We calculated the density and volume per atom of 10 crystals of space group Cmmm that contain oxygen with PET-MAD-S 1.6+D3(BJ), using UPET, and the results are given below. The mean atomic mass came from the formula, not from the calculations.

```
crystal	density (g/cm³)	volume per atom (Å³)	mean atomic mass (u)
MgZnO2	4.1	12.174	30
ZrTiO4	4.9	11.534	34
SiGeO4	5.4	8.473	27
TiSnO4	5.7	11.184	38
ZrTeO4	5.8	13.415	47
HfSi3O8	6.1	8.873	33
ZrSnO4	6.1	12.422	46
Ge3SnO8	6.5	9.919	39
HfSn3O8	7.6	12.125	55
HfSnO4	8.2	12.248	60
```

Crystals with a higher density mostly had a higher mean atomic mass as well. This did not hold for HfSi3O8 and TiSnO4. HfSi3O8 had a higher density (6.1 g/cm³, against 5.7 g/cm³ for TiSnO4), and yet its mean atomic mass was lower: 33 u against 38 u. The atoms of TiSnO4 were heavier, yet it was less dense than HfSi3O8. The reason was the volume per atom, 11.184 Å³ for TiSnO4 and 8.873 Å³ for HfSi3O8.